# Table of shear modulus, transverse speed of sound, maximum zone-centre phonon frequency without LO shift and Poisson's ratio for crystals that contain cobalt

This table lists the shear modulus, transverse speed of sound, maximum zone-centre phonon frequency without LO shift and Poisson's ratio of 14 crystals that contain cobalt, which I calculated with PET-OMat-S in UPET 0.3.1.

```
crystal     structure  shear modulus (GPa)  transverse speed of sound (km/s)  max. phonon at Γ, no LO shift (cm⁻¹)  Poisson's ratio
Ti2Al5Co       P4/mmm                   71                             4.208                                   385            0.246
TaCoNiRu         Pmmm                  114                             3.001                                   250            0.287
Co2NiIr          P3m1                  103                             2.854                                   288            0.288
ScTaFeCo         P4mm                   70                             2.715                                   262            0.289
SrY2CoO5         Immm                   54                             3.144                                   783            0.290
MnCo2Ni4Ru       Pmm2                   83                             3.013                                   269            0.292
CoNi6Pd        P4/mmm                   87                             3.038                                   275            0.305
MgTi2CoO6          R3                   73                             4.110                                   679            0.306
Co2CuPt          Pmmm                   82                             2.553                                   245            0.307
InCo2CuO4        C2/m                   65                             3.095                                   639            0.308
CoNiB2          I-4m2                  118                             4.026                                   741            0.311
CoPd2Pt          P2/m                   70                             2.283                                   240            0.319
CoAu3Sn4         P2/m                   22                             1.440                                   205            0.373
CoNiPCl          P3m1                   17                             1.850                                   423            0.378
```

The maximum zone-centre phonon frequency without LO shift ranges from 205 cm⁻¹ for CoAu3Sn4 up to 783 cm⁻¹ for SrY2CoO5. Most crystals with a higher maximum zone-centre phonon frequency without LO shift also come out with a higher transverse speed of sound. Against this tendency, the transverse speed of sound of CoNiPCl (1.850 km/s) is lower than that of TaCoNiRu (3.001 km/s), although CoNiPCl has a higher maximum zone-centre phonon frequency without LO shift (423 cm⁻¹ against 250 cm⁻¹). I see the same kind of exception for SrY2CoO5 and Ti2Al5Co. With 783 cm⁻¹, SrY2CoO5 has a higher maximum zone-centre phonon frequency without LO shift than Ti2Al5Co with 385 cm⁻¹, but its transverse speed of sound of 3.144 km/s is lower than the 4.208 km/s of Ti2Al5Co. The mean maximum zone-centre phonon frequency without LO shift comes to 700 cm⁻¹ over the 3 crystals that contain oxygen, and to 326 cm⁻¹ over all others.